## Minimum direct gap, mean nearest-neighbour distance and density of crystals of two elements

Calculations with RPBE, run in GPAW, supplied the minimum direct gap, mean nearest-neighbour distance and density of the 17 crystals of two elements collected in the table below. One column stands apart: the mean atomic mass is read off the formula, not obtained from the calculations.

```
crystal     structure  mean atomic mass (u)  minimum direct gap (eV)  mean nearest-neighbour distance (Å)  density (g/cm³)
CaC2           I4/mmm                 21.37                     2.58                               1.7084              2.1
AlN       zinc blende                 20.49                     3.80                               1.9218              3.1
BeO       zinc blende                 12.51                     7.06                               1.6790              2.8
GeO2           rutile                 34.88                     0.98                               1.9110              5.8
CO2            P3_121                 14.67                     6.25                               1.4130              3.2
GaP              R-3m                 50.35                     1.11                               2.3380              3.8
Y2O3             R-3c                 45.16                     4.78                               2.2569              5.0
SiGe      zinc blende                 50.36                     1.19                               2.4477              3.7
SnO2             Pa-3                 50.24                     0.62                               2.1215              7.1
Be2C     antifluorite                 10.01                     4.12                               1.8948              2.4
BeS       zinc blende                 20.54                     5.62                               2.1338              2.3
SnO2         I4_1/amd                 50.24                     1.64                               2.0982              5.8
BP           wurtzite                 20.89                     2.73                               1.9767              2.9
TiO2            Fd-3m                 26.62                     3.21                               1.8319              1.8
TiO2           P3_221                 26.62                     3.37                               1.8339              2.1
BeSe      zinc blende                 43.99                     4.14                               2.2658              4.1
ZrO2         I4_1/amd                 41.07                     4.11                               2.0916              4.6
```

There is a general trend linking the two properties. Crystals whose mean atomic mass is higher mostly have a mean nearest-neighbour distance that is larger too. The trend does not always hold. GeO2 has a higher mean atomic mass than BeS (34.88 u against 20.54 u), yet its mean nearest-neighbour distance is smaller: 1.9110 Å compared with 2.1338 Å. Also at odds with the trend are TiO2 (Fd-3m) and AlN. The mean atomic mass of TiO2 (Fd-3m) is higher (26.62 u against 20.49 u for AlN), and yet AlN shows a mean nearest-neighbour distance of 1.9218 Å while that of TiO2 (Fd-3m) is 1.8319 Å, so it is TiO2 (Fd-3m) whose mean nearest-neighbour distance is smaller. The mean nearest-neighbour distance spans a range from 1.4130 Å for CO2 up to 2.4477 Å for SiGe. When only one element changes, down a group of the periodic table, the mean nearest-neighbour distance rises each time: BeO 1.6790 Å, BeS 2.1338 Å, BeSe 2.2658 Å. RPBE usually gives volumes slightly larger than measured ones, and therefore densities that are slightly too low.